Mean nearest-neighbour distance and band gap of crystals that contain zinc

The table gives calculated values of the mean nearest-neighbour distance and band gap for 15 crystals that contain zinc. The calculations were done in VASP with PBEsol.

```
crystal      structure  mean nearest-neighbour distance (Å)  band gap (eV)
MgZnSiGeN4          P1                                 1.85            2.9
Zn3Sb2S2Cl8       C2/m                                 2.46            2.5
MgZn2S3           C222                                 2.35            2.4
ZnGe3O7             C2                                 1.78            2.2
ZnS             P6_3mc                                 2.32            2.1
MnZnC2O6           R-3                                 1.46            2.1
Zn4TeSe2S           Cm                                 2.40            0.8
CaZnO2           P-6m2                                 2.16            0.8
ZnCd4Se3S2        Imm2                                 2.48            0.7
Zn2Cd4Te5Se       Pmm2                                 2.69            0.6
MgZnHg2Te4        Pmm2                                 2.75            0.2
MgZn              Pmma                                 2.80            0.0
Zn4Al7Ga           R3m                                 2.57            0.0
Ti2ZnNi         P4/mmm                                 2.60            0.0
La6ZnGeC2       P4/mmm                                 2.75            0.0
```

The mean nearest-neighbour distance and the band gap tend to move in opposite directions, so a larger mean nearest-neighbour distance usually comes with a smaller band gap. An exception is Zn3Sb2S2Cl8: its mean nearest-neighbour distance is larger than that of CaZnO2 (2.46 Å against 2.16 Å), yet its band gap is larger (2.5 eV against 0.8 eV). MgZn has the largest mean nearest-neighbour distance in the table (2.80 Å), while the smallest mean nearest-neighbour distance belongs to MnZnC2O6 (1.46 Å).